**Results for crystals of two elements: volume per atom and minimum direct gap**

Below are the volume per atom and minimum direct gap of 9 crystals of two elements. They were calculated with VASP, using r2SCAN+rVV10. Unlike the other columns, the mean atomic mass was obtained from the formula alone.

```
crystal    structure  mean atomic mass (u)  volume per atom (Å³)  minimum direct gap (eV)
RuAs2           Pnnm                  83.6                 16.75                    0.946
YN         rock salt                  51.5                 14.58                    0.965
YN       zinc blende                  51.5                 18.17                    2.537
Ag2O           Pn-3m                  77.2                 17.62                    0.242
HfO2        P4_2/nmc                  70.2                 10.84                    5.332
KF         rock salt                  29.0                 18.40                    6.915
SiC           P6_3mc                  20.0                 10.29                    3.758
PtSe        P4_2/mmc                 137.0                 21.44                    0.284
MgTe       rock salt                  76.0                 26.00                    2.849
```

Crystals with a higher mean atomic mass mostly had a smaller minimum direct gap. MgTe and YN (rock salt) did not follow this tendency. MgTe had the higher mean atomic mass of the two (76.0 u against 51.5 u), but its minimum direct gap of 2.849 eV was larger than the 0.965 eV of YN (rock salt). Of all entries, the minimum direct gap of KF was largest (6.915 eV), and that of Ag2O was smallest (0.242 eV).